I used FLEUR MaX-R8.1 with LDA (VWN) to calculate the band gaps of 7 crystals of space group P2_1/m that contain sulfur. The table collects the results. The structures used here were relaxed beforehand with PBE+D3(BJ). The mean atomic mass is listed for reference and follows from the formula alone.

<table>
<tr><th>crystal</th><th>band gap (eV)</th><th>mean atomic mass (u)</th></tr>
<tr><td>PtSeS</td><td>0.000</td><td>102.04</td></tr>
<tr><td>Mo2TeS3</td><td>0.320</td><td>69.28</td></tr>
<tr><td>BiSbS3</td><td>0.371</td><td>85.38</td></tr>
<tr><td>HfSeS</td><td>0.393</td><td>96.51</td></tr>
<tr><td>Mo2SeS3</td><td>0.621</td><td>61.18</td></tr>
<tr><td>Sn2SeS3</td><td>0.669</td><td>68.76</td></tr>
<tr><td>HfS3</td><td>0.839</td><td>68.67</td></tr>
</table>

The band gap ranges from 0.000 eV for PtSeS to 0.839 eV for HfS3. In most pairs of crystals, the one with the higher mean atomic mass has the smaller band gap.

One deviation concerns HfSeS and Mo2TeS3: with 96.51 u against 69.28 u, HfSeS has the higher mean atomic mass, yet its band gap, 0.393 eV, is larger than the 0.320 eV of Mo2TeS3. I would point to Mo2TeS3 and Sn2SeS3, whose mean atomic mass is 69.28 u and 68.76 u, nearly the same, while the band gap is 0.320 eV for Mo2TeS3 and 0.669 eV for Sn2SeS3.